# Crystals of space group Imm2 and their band gaps

The table below lists the band gaps of 10 crystals of space group Imm2, as calculated with LDA (VWN) in FLEUR MaX-R8.1. All calculations start from geometries that had been relaxed with PBEsol. Mean atomic masses are fixed by the chemical formula and therefore require no calculation.

```
crystal,band gap (eV),mean atomic mass (u)
TaNbSb2,0.000,129.3
CoNiPt,0.000,104.2
YScInN3,1.090,48.5
Al2GaAs2P,1.351,50.8
YScAlN3,0.457,33.8
TaNbAsP,0.000,94.9
YScGaN3,0.847,40.9
AlB2As3,0.382,45.6
TaNbP2,0.000,84.0
TaNbN2,0.396,75.5
```

As a rule, those crystals whose band gap is larger have a mean atomic mass that is lower. Not every pair follows the trend. Al2GaAs2P, whose band gap is larger than that of YScAlN3 (1.351 eV versus 0.457 eV), has a mean atomic mass of 50.8 u, which is higher than the 33.8 u found for YScAlN3. Splitting the table into the 4 crystals that contain niobium and the remainder gives mean band gaps of 0.099 eV and 0.688 eV, respectively.

As is usual for LDA (VWN), the calculated band gaps are likely smaller than measured ones. Calculations of this kind do not show whether all of these crystals can be made, and some of them exist only on paper.